**Calculated energy above the bulk, layer spacing and mean nearest-neighbour distance for sheets that contain tellurium**

Using VASP with optB86b-vdW, we computed the energy above the bulk, layer spacing and mean nearest-neighbour distance of 6 sheets that contain tellurium. The results are listed in the table.

| crystal | form | energy above the bulk (J/m²) | layer spacing (Å) | mean nearest-neighbour distance (Å) |
|---|---|---|---|---|
| HfTeSe | 2 layers | 0.38 | 6.4877 | 2.7414 |
| WTeS | 2 layers | 0.57 | 6.6084 | 2.5330 |
| WTe2 | 3 layers | 0.42 | 7.0639 | 2.7346 |
| InBiTeSe2 | 2 layers | 0.36 | 9.6707 | 2.8922 |
| Sc2Te2Se | 2 layers | 0.40 | 9.8565 | 2.8279 |
| GeBi2Te4 | 2 layers | 0.38 | 13.8719 | 3.0437 |

I found that a larger mean nearest-neighbour distance usually went together with a lower energy above the bulk. Sc2Te2Se and HfTeSe went against this. With 2.8279 Å, Sc2Te2Se had a larger mean nearest-neighbour distance than HfTeSe, which had 2.7414 Å. Even so, the energy above the bulk of Sc2Te2Se, 0.40 J/m², was higher than that of HfTeSe, 0.38 J/m².

The 3 crystals that contain selenium had a mean energy above the bulk of 0.38 J/m², while the mean for the remaining crystals was 0.46 J/m². The energy above the bulk ranged from 0.36 J/m² for InBiTeSe2 to 0.57 J/m² for WTeS.